I used GPAW with r2SCAN to calculate the band gaps of 8 crystals of three elements. The table collects the results. The structures used here were relaxed beforehand with rVV10. The column with the mean atomic mass is taken from the formula, not from the calculations.

```
crystal	structure	band gap (eV)	mean atomic mass (u)
WTeSe	P6_3mc	0.924	130.14
Ge2TeSe	Pmc2_1	0.745	87.96
ZrSeS	P3m1	0.915	67.42
TiSeS	P3m1	0.000	52.97
B6SbN5	R32	1.200	21.39
B6AsN5	R32	1.946	17.48
AlBN2	P-6m2	2.905	16.45
B6PN5	R32	2.201	13.82
```

Of the crystals listed, AlBN2 has the largest band gap (2.905 eV) and TiSeS the smallest band gap (0.000 eV). As a rule, the band gap falls as the mean atomic mass rises in this table, though not in every case. One deviation concerns WTeSe and TiSeS: with 130.14 u against 52.97 u, WTeSe has the higher mean atomic mass, yet its band gap, 0.924 eV, is larger than the 0.000 eV of TiSeS.